Calculated maximum gap near the Fermi level and maximum atomic spin moment for point defects in crystals that contain silicon

The table lists maximum gap near the Fermi level and maximum atomic spin moment for 7 point defects in crystals that contain silicon. All values were calculated with PBEsol in GPAW. The atomic positions and cells were first relaxed with r2SCAN.

| crystal | crystal structure | defect | max. gap near the Fermi level (eV) | max. spin moment of an atom (μB) |
|---|---|---|---|---|
| SiO2 | P2_13 | Si vacancy (site 1 of 2), cell of 23 atoms | 4.7 | 0.5 |
| Si5GeN8 | Pm | 12.5% C | 2.6 | 0.2 |
| Mg2SiSnO6 | R3 | Sb-doped, cell of 40 atoms | 2.5 | 0.2 |
| HfSi2SnO8 | I-4m2 | 25% In | 2.2 | 0.1 |
| Si3Ge3N8 | C2 | Sb-doped, cell of 28 atoms | 1.3 | 0.2 |
| SiC | Cm | Sb-doped, cell of 32 atoms | 1.1 | 0.1 |
| TiSiC2 | R3m | As-doped, cell of 48 atoms | 0.4 | 0.1 |

As a rule, a larger maximum gap near the Fermi level comes with a larger maximum atomic spin moment. The rule is not strict. HfSi2SnO8 with 25% In and Sb-doped Si3Ge3N8 are one exception. The maximum gap near the Fermi level of HfSi2SnO8 with 25% In is larger (2.2 eV against 1.3 eV). But its maximum atomic spin moment is smaller (0.1 μB against 0.2 μB).